A table of band gap, volume per atom and formation energy for crystals that contain oxygen

Below are 10 crystals that contain oxygen with their band gap, volume per atom and formation energy, each calculated with PBE using CP2K.

| crystal | band gap (eV) | volume per atom (Å³) | formation energy (eV/atom) |
|---|---|---|---|
| Sc2SiGeO7 (Cm) | 4.3 | 12.29 | −2.793 |
| HfSi3O8 (R3m) | 5.3 | 19.99 | −2.755 |
| LaAlO3 (P-6m2) | 1.4 | 16.98 | −2.585 |
| Sr3BPO3 (P6_3/mmc) | 2.0 | 19.73 | −2.319 |
| NbVMo2O8 (Cmm2) | 0.0 | 11.09 | −2.136 |
| MgIn2O4 (spinel) | 1.6 | 13.54 | −1.804 |
| Hf2SO (P-6m2) | 0.0 | 14.53 | −1.788 |
| GeO2 (P6_422) | 2.8 | 16.88 | −1.427 |
| ZnGeO2 (P-4m2) | 0.0 | 14.63 | −0.978 |
| ZnCuRh4O8 (F-43m) | 0.0 | 11.53 | −0.785 |

Crystals with a higher formation energy mostly have a smaller band gap, though the trend is not strict. Compare GeO2 and LaAlO3. The formation energy is higher for GeO2 (−1.427 eV/atom against −2.585 eV/atom), but the band gap of GeO2 is larger (2.8 eV against 1.4 eV), contrary to the trend.